Comparison of effective electron mass, density and band gap across crystals that contain oxygen

This page collects the effective electron mass, density and band gap of 6 crystals that contain oxygen, as calculated with r2SCAN in VASP.

```
crystal,structure,electron mass (mₑ),density (g/cm³),band gap (eV)
CaTiPb2O6,P4mm,0.375,7.047,0.9
HfAl4Si2GeO14,Cm,0.519,4.477,4.7
La2LuAlO6,C2/m,1.057,7.493,4.3
KCdCClO3,P-6m2,0.365,3.571,2.1
Mg2ZnO3,P-6m2,0.330,4.046,2.5
CaMg2WO6,P2_1/c,1.064,5.305,3.4
```

- Crystals with a larger effective electron mass mostly show a higher density as well, with some exceptions.
- One exception is HfAl4Si2GeO14 against CaTiPb2O6: HfAl4Si2GeO14 has the larger effective electron mass (0.519 mₑ against 0.375 mₑ), yet its density is lower, at 4.477 g/cm³ compared with 7.047 g/cm³.
- The effective electron mass ranges from 0.330 mₑ for Mg2ZnO3 up to 1.064 mₑ for CaMg2WO6.